## The ionisation energy and band gap of films with (11-20) faces that contain bromine, calculated

Calculated values of ionisation energy and band gap follow for 13 films with (11-20) faces that contain bromine. Method: PBE. Program: VASP.

```
crystal,crystal structure,film,ionisation energy (eV),band gap (eV)
CrCuAsBr(11-20),R3m,5.6 Å,3.96,0.289
NaAgBrCl(11-20),R3m,4.1 Å,6.56,3.092
Cd2AsBr(11-20),P3m1,9.0 Å,5.14,0.849
ZnHgBiBr(11-20),P3m1,9.4 Å,4.65,0.488
CuAgBr2(11-20),P3m1,8.3 Å,5.29,1.300
Hg2PBr(11-20),R3m,6.5 Å,5.76,1.830
CsKBr2(11-20),R-3m,7.5 Å,5.23,3.524
Sr2IBrCl2(11-20),R3m,4.8 Å,6.35,4.093
ZnCdBrN(11-20),R3m,3.5 Å,4.51,0.354
Mg2PBr(11-20),R3m,4.2 Å,5.32,1.815
Ag2BrCl(11-20),R-3m,4.1 Å,6.55,2.864
Na2BrCl(11-20),R-3m,10.4 Å,6.03,3.815
K5BrCl4(11-20),R-3m,9.1 Å,5.62,4.041
```

Crystals with a larger band gap mostly have a higher ionisation energy as well. One exception: K5BrCl4(11-20) has a larger band gap than Ag2BrCl(11-20), 4.041 eV against 2.864 eV, but a lower ionisation energy, 5.62 eV against 6.55 eV. NaAgBrCl(11-20) has the highest ionisation energy in the table, at 6.56 eV, and CrCuAsBr(11-20) the lowest, at 3.96 eV.